The values of density of states near the Fermi level and work function shown here for 9 films with (111) faces that contain vanadium were obtained from calculations with PBEsol, run in GPAW.

| crystal | crystal structure | film | DOS within 0.2 eV of the Fermi level (states/eV per atom) | work function (eV) |
|---|---|---|---|---|
| HfVIr6(111) | – | 9 Å, V at the surface | 1.144 | 5.2 |
| VZn3(111) | Cu3Au type | 8.7 Å | 1.050 | 4.4 |
| V7W2(111) | – | 8 Å, W at the surface | 1.071 | 4.2 |
| V2Ni3Si4(111) | – | 9 Å, V at the surface | 0.714 | 4.0 |
| VNi2Si3(111) | – | 12 Å, V at the surface | 0.634 | 4.0 |
| Ti4V2Ni3(111) | – | 10 Å, V at the surface | 1.208 | 3.9 |
| V(111) | – | 8 Å, V at the surface | 1.490 | 3.8 |
| Ta2V7(111) | – | 8 Å, Ta at the surface | 1.489 | 3.5 |
| V2Co3Si4(111) | – | 9 Å, V at the surface | 0.484 | 3.3 |

Knowing the density of states near the Fermi level of a crystal in this set says little about its work function.